We calculated the width of the top valence band, shortest interatomic distance and minimum direct gap of 6 elemental crystals with r2SCAN in the unnamed code. The results are collected in the table.

| crystal | top valence band width (eV) | shortest distance (Å) | minimum direct gap (eV) |
|---|---|---|---|
| Ge (diamond) | 4.0 | 2.46 | 0.4 |
| Te (P3_121) | 2.2 | 2.83 | 0.6 |
| Si (P6_3/mmc) | 3.6 | 2.35 | 1.4 |
| B (R-3m) | 2.2 | 1.67 | 2.0 |
| Si (diamond) | 4.0 | 2.36 | 2.7 |
| C (diamond) | 8.8 | 1.54 | 5.9 |

Crystals with a larger shortest interatomic distance mostly have a smaller minimum direct gap. Te does not follow this tendency: its shortest interatomic distance is larger than that of Ge (2.83 Å compared with 2.46 Å), yet its minimum direct gap is larger (0.6 eV compared with 0.4 eV). In this set, C has the smallest shortest interatomic distance, 1.54 Å, and Te the largest, 2.83 Å.